Sulfur-doped crystals that contain nitrogen: change in volume per atom, maximum gap near the Fermi level and distance to the site's neighbours

The table lists the change in volume per atom, maximum gap near the Fermi level and distance to the site's neighbours of 10 sulfur-doped crystals that contain nitrogen. All values were calculated with r2SCAN in VASP.

| crystal | crystal structure | defect | change in volume (%) | max. gap near the Fermi level (eV) | mean distance to neighbours (Å) |
|---|---|---|---|---|---|
| Si3Sn3N8 | P-6 | S-doped, cell of 28 atoms | 6.5 | 1.366 | 2.162 |
| Si5GeN8 | R-3m | S-doped, cell of 28 atoms | 5.3 | 1.561 | 2.173 |
| Al3GaIn2N6 | P3m1 | S-doped, cell of 36 atoms | 3.9 | 1.145 | 2.304 |
| MgTiN2 | Pnma | S-doped, cell of 32 atoms | 3.8 | 0.999 | 2.326 |
| Sc3Al2N5 | R-3m | S-doped, cell of 40 atoms | 2.9 | 0.911 | 2.347 |
| Sc3AlN4 | Pmmm | S-doped, +0.75% biaxial strain in the (100) plane, cell of 32 atoms | 1.9 | 0.562 | 2.371 |
| Mg3MoN4 | Pmn2_1 | S-doped, cell of 32 atoms | 3.9 | 2.448 | 2.382 |
| Al6P5N | P31m | S-doped, cell of 36 atoms | −0.1 | 2.010 | 2.396 |
| Ge3Sn3N8 | P-6 | S-doped, cell of 28 atoms | 3.2 | 0.880 | 2.446 |
| YScN2 | P4/mmm | S-doped, cell of 32 atoms | 2.7 | 0.385 | 2.541 |

Crystals with a larger change in volume per atom tend to have a smaller distance to the site's neighbours. The trend is not strict. An example against the trend is S-doped Ge3Sn3N8. Its change in volume per atom of 3.2 % exceeds the 1.9 % of S-doped Sc3AlN4. Its distance to the site's neighbours of 2.446 Å is nonetheless larger than that of S-doped Sc3AlN4, which is 2.371 Å.

S-doped Mg3MoN4 and S-doped Sc3Al2N5 likewise depart from the tendency. Of the two, S-doped Mg3MoN4 has the larger change in volume per atom (3.9 % against 2.9 %). Its distance to the site's neighbours (2.382 Å) is still larger than that of S-doped Sc3Al2N5 (2.347 Å). The 4 crystals that contain aluminium have a mean change in volume per atom of 2.1 %. For the others, the mean is 4.2 %. The change in volume per atom of S-doped Si3Sn3N8 is the largest in this set, at 6.5 %. At the other end, S-doped Al6P5N has a change in volume per atom of −0.1 %.